Consider the following 10 point defects in crystals that contain silicon. Their outward shift of the neighbours and maximum shift of a host atom were calculated using VASP at the PBEsol level, and the results are given in the table.

```
crystal     crystal structure                                                              defect  mean outward shift of neighbours (Å)  max. shift of a host atom (Å)
TaSiC2                   P3m1                                        Ta vacancy, cell of 35 atoms                                 0.133                           0.43
Si3Ge3N8                 R-3m                          Ge vacancy (6-fold site), cell of 27 atoms                                 0.066                           0.07
SiP                         –             Si-on-P antisite (site 3 of 3), sheet, cell of 36 atoms                                 0.062                           0.12
SiGe                     P3m1                   Ge-on-Si antisite (site 4 of 4), cell of 32 atoms                                 0.031                           0.04
WMoSi4                     P2                    W-on-Mo antisite (site 2 of 3), cell of 36 atoms                                 0.004                           0.01
SiGe3Sn2N8               C2/m           N vacancy (next to 1 Ge, 1 Si and 2 Sn), cell of 27 atoms                                -0.004                           0.31
ZrTi3Si8                 C222                         Ti vacancy (14-fold site), cell of 35 atoms                                -0.008                           0.12
SiC                     I-4m2  C vacancy, +1% biaxial strain in the (001) plane, cell of 31 atoms                                -0.017                           0.08
MoSi4C5                  P3m1                           C vacancy (site 5 of 5), cell of 39 atoms                                -0.161                           0.20
YPt2Si2                P4/nmm                          Pt vacancy (5-fold site), cell of 29 atoms                                -0.270                           0.30
```

In this table there is no clear relation between the outward shift of the neighbours and the maximum shift of a host atom. The outward shift of the neighbours is largest for the Ta vacancy in TaSiC2 (0.133 Å) and smallest for the Pt vacancy in YPt2Si2 (-0.270 Å).